For 18 crystals that contain silicon, Debye temperature, density and Young's modulus were calculated with PBEsol in VASP. The table sums up what came out.

| crystal | elastic Debye temperature (K) | density (g/cm³) | Young's modulus (GPa) |
|---|---|---|---|
| SiSn2Pb (P-4m2) | 191.9 | 6.131 | 53.53 |
| SiSe2 (Cc) | 209.4 | 3.829 | 33.79 |
| SiSn7 (P-43m) | 218.6 | 5.447 | 61.76 |
| MgSiS3 (Cc) | 297.4 | 2.227 | 36.05 |
| Ca3SiS (Imma) | 310.9 | 2.178 | 45.51 |
| SiS2 (Cc) | 319.2 | 2.225 | 41.40 |
| Ca6Si2SO (C2/m) | 358.2 | 2.418 | 60.28 |
| CaLi4MgSi2 (R3m) | 404.5 | 1.686 | 43.42 |
| WSiC2 (P-4m2) | 427.1 | 8.364 | 190.30 |
| HfNbSi (Ima2) | 446.9 | 9.780 | 290.56 |
| CoPtSi2 (Pmc2_1) | 450.1 | 9.862 | 259.19 |
| Si3Ge (Cmcm) | 521.2 | 3.155 | 145.28 |
| Co3NiSi8 (Pm-3m) | 564.4 | 5.066 | 206.96 |
| AlRu2Si (P4/mmm) | 572.0 | 8.475 | 348.13 |
| ZrHfTiSiO8 (Imm2) | 620.8 | 6.077 | 268.90 |
| ZrHfSi2O8 (I-4m2) | 643.2 | 5.812 | 276.02 |
| Zn3Si2GeN6 (C2/m) | 685.0 | 6.372 | 299.81 |
| NbSi3C4 (P-4m2) | 706.6 | 4.149 | 245.44 |

NbSi3C4 comes out on top for Debye temperature with 706.6 K, while SiSn2Pb sits at the bottom with 191.9 K. In most cases a higher Debye temperature goes along with a higher Young's modulus. Compare CaLi4MgSi2 with SiSn7: CaLi4MgSi2 has the higher Debye temperature, 404.5 K against 218.6 K, and still its Young's modulus is lower, 43.42 GPa against 61.76 GPa. Look at Co3NiSi8 and AlRu2Si: with Debye temperature at 564.4 K and 572.0 K they are close, yet the Young's modulus is 206.96 GPa for one and 348.13 GPa for the other. If we split the table, the 3 crystals that contain hafnium come to 570.3 K on average for Debye temperature, and the remaining ones to 415.8 K.